Films with (11-20) faces: ionisation energy and band gap

The following table gives ionisation energy and band gap for 16 films with (11-20) faces, as calculated by the unnamed code at the r2SCAN level. All structures had been relaxed beforehand using PBE.

\begin{tabular}{lrrrr}
\hline
crystal & crystal structure & film & ionisation energy (eV) & band gap (eV) \\
\hline
CoAgO2(11-20) & P6\_3/mmc & 7.2 Å & 4.73 & 0.17 \\
In2CO(11-20) & R3m & 7.4 Å & 4.95 & 0.17 \\
Ge3C(11-20) & P-6m2 & 7.3 Å & 4.58 & 0.18 \\
Ga2SbAs(11-20) & R3m & 6.4 Å & 5.00 & 0.36 \\
GaInBAs3(11-20) & P3m1 & 5.9 Å & 5.02 & 0.37 \\
Si3GeSnC3(11-20) & P3m1 & 6.8 Å & 4.79 & 0.46 \\
GaInAs2(11-20) & R3m & 6.3 Å & 5.20 & 0.67 \\
Si2GeC(11-20) & R3m & 3.4 Å & 5.01 & 0.76 \\
In4SbAs3(11-20) & P3m1 & 11.1 Å & 5.04 & 0.86 \\
GaIn3As4(11-20) & R3m & 10.8 Å & 5.12 & 0.93 \\
Ge3Sn(11-20) & R3m & 6.4 Å, H-capped & 4.81 & 1.17 \\
Ge2Sn(11-20) & P-3m1 & 4.3 Å, H-capped & 5.11 & 1.76 \\
Cd4SeS3(11-20) & P3m1 & 10.6 Å & 6.20 & 1.96 \\
Al2Ga2SbAs3(11-20) & R3m & 4.1 Å & 5.54 & 1.97 \\
CdHgS2(11-20) & P3m1 & 4.2 Å & 6.15 & 2.15 \\
NaLaSeO(11-20) & R3m & 4.0 Å & 5.03 & 3.11 \\
\hline
\end{tabular}

Crystals with a larger band gap tend to have a higher ionisation energy. Ge3Sn(11-20) and GaInBAs3(11-20) do not follow this tendency. The band gap of Ge3Sn(11-20) is larger (1.17 eV vs. 0.37 eV), yet its ionisation energy is lower than that of GaInBAs3(11-20) (4.81 eV vs. 5.02 eV). Likewise, NaLaSeO(11-20) (band gap 3.11 eV, ionisation energy 5.03 eV) and GaInAs2(11-20) (band gap 0.67 eV, ionisation energy 5.20 eV) do not follow the tendency: NaLaSeO(11-20) has the larger band gap, but its ionisation energy is lower. The 4 crystals that contain carbon have a mean band gap of 0.39 eV. For the others, the mean is 1.29 eV.